Elemental crystals compared by elastic constant C12 and density

For 11 elemental crystals, the following table gives the elastic constant C12 and density. All values were calculated with PBEsol, using Quantum ESPRESSO.

```
crystal,C12 (GPa),density (g/cm³)
Rb (bcc),3,1.646
Mg (bcc),38,1.798
Ge (diamond),44,5.289
Cd (fcc),49,9.004
Si (Pm-3m),57,2.946
Si (diamond),62,2.328
Zr (hcp),70,6.746
Ti (hcp),93,4.754
C (diamond),139,3.544
Tc (hcp),244,11.624
Re (fcc),293,21.171
```

Looking down the column for density, we find the highest value for Re (21.171 g/cm³) and the lowest for Rb (1.646 g/cm³). There is a tendency for density and elastic constant C12 to go together: a higher density generally comes with a higher elastic constant C12. The tendency has exceptions. One is Cd, which has a higher density than C (9.004 g/cm³ against 3.544 g/cm³) but an elastic constant C12 of 49 GPa, lower than the 139 GPa of C.